Density and density of states near the Fermi level of crystals of space group C2/m

The table lists the density and density of states near the Fermi level of 16 crystals of space group C2/m, calculated with PBEsol in Quantum ESPRESSO. The formula, not the calculation, gives the mean atomic mass.

```json
[
  {"crystal": "Si3C", "density (g/cm³)": 2.742, "DOS within 0.2 eV of the Fermi level (states/eV per atom)": 0.13, "mean atomic mass (u)": 24.1},
  {"crystal": "Al3Ni", "density (g/cm³)": 4.173, "DOS within 0.2 eV of the Fermi level (states/eV per atom)": 0.47, "mean atomic mass (u)": 34.9},
  {"crystal": "VMnSi4", "density (g/cm³)": 5.108, "DOS within 0.2 eV of the Fermi level (states/eV per atom)": 0.34, "mean atomic mass (u)": 36.4},
  {"crystal": "Zn2Ge3", "density (g/cm³)": 6.747, "DOS within 0.2 eV of the Fermi level (states/eV per atom)": 0.37, "mean atomic mass (u)": 69.7},
  {"crystal": "CoSi", "density (g/cm³)": 6.824, "DOS within 0.2 eV of the Fermi level (states/eV per atom)": 0.39, "mean atomic mass (u)": 43.5},
  {"crystal": "V2CoSe4", "density (g/cm³)": 7.072, "DOS within 0.2 eV of the Fermi level (states/eV per atom)": 0.72, "mean atomic mass (u)": 68.1},
  {"crystal": "Zr4CN3", "density (g/cm³)": 7.230, "DOS within 0.2 eV of the Fermi level (states/eV per atom)": 0.29, "mean atomic mass (u)": 52.4},
  {"crystal": "HfTi4N5", "density (g/cm³)": 7.477, "DOS within 0.2 eV of the Fermi level (states/eV per atom)": 0.40, "mean atomic mass (u)": 44.0},
  {"crystal": "ZrHfCo4Si4", "density (g/cm³)": 7.874, "DOS within 0.2 eV of the Fermi level (states/eV per atom)": 0.51, "mean atomic mass (u)": 61.8},
  {"crystal": "WMoSi4", "density (g/cm³)": 8.160, "DOS within 0.2 eV of the Fermi level (states/eV per atom)": 0.08, "mean atomic mass (u)": 65.4},
  {"crystal": "Ni2Cu3", "density (g/cm³)": 9.449, "DOS within 0.2 eV of the Fermi level (states/eV per atom)": 0.78, "mean atomic mass (u)": 61.6},
  {"crystal": "Zr3Hf2N5", "density (g/cm³)": 10.009, "DOS within 0.2 eV of the Fermi level (states/eV per atom)": 0.32, "mean atomic mass (u)": 70.1},
  {"crystal": "HfNb", "density (g/cm³)": 11.525, "DOS within 0.2 eV of the Fermi level (states/eV per atom)": 1.16, "mean atomic mass (u)": 135.7},
  {"crystal": "Ta3Nb2C5", "density (g/cm³)": 11.948, "DOS within 0.2 eV of the Fermi level (states/eV per atom)": 0.34, "mean atomic mass (u)": 78.9},
  {"crystal": "ZrHf3N4", "density (g/cm³)": 12.349, "DOS within 0.2 eV of the Fermi level (states/eV per atom)": 0.31, "mean atomic mass (u)": 85.3},
  {"crystal": "Ta4Cr2N3", "density (g/cm³)": 13.438, "DOS within 0.2 eV of the Fermi level (states/eV per atom)": 0.63, "mean atomic mass (u)": 96.6}
]
```

In this table, the density of states near the Fermi level does not follow the mean atomic mass in any clear way.